The following table contains calculated values: the densities of states near the Fermi level of 12 crystals that contain molybdenum, obtained with PBE in FLEUR MaX-R8.1. Before the present calculations, all structures were relaxed with PBEsol. The mean atomic mass follows from the formula and is therefore not a calculated result.

| crystal | DOS within 0.2 eV of the Fermi level (states/eV per atom) | mean atomic mass (u) |
|---|---|---|
| Ti2MoN3 (P-3m1) | 0.507 | 39 |
| Li2HfMoO4 (P-6m2) | 0.639 | 44 |
| NbCrMo2N4 (P-6m2) | 0.464 | 49 |
| ZrTi2MoSi4 (Pmmm) | 0.507 | 49 |
| Zr2MoN3 (P-3m1) | 0.497 | 53 |
| Mo2BC (I-4m2) | 0.455 | 54 |
| LaMo2B2 (I4/mmm) | 0.276 | 70 |
| Ta2W2MoN5 (C2) | 0.412 | 90 |
| RhMo3 (P-6m2) | 0.998 | 98 |
| AgMo (R-3m) | 0.728 | 102 |
| Ta3MoC2 (P3m1) | 0.302 | 110 |
| W3Mo4 (R-3m) | 0.778 | 134 |

For this set, the mean atomic mass and the density of states near the Fermi level appear to be unrelated. Of the crystals listed, RhMo3 has the highest density of states near the Fermi level, 0.998 states/eV per atom, and LaMo2B2 the lowest, 0.276 states/eV per atom.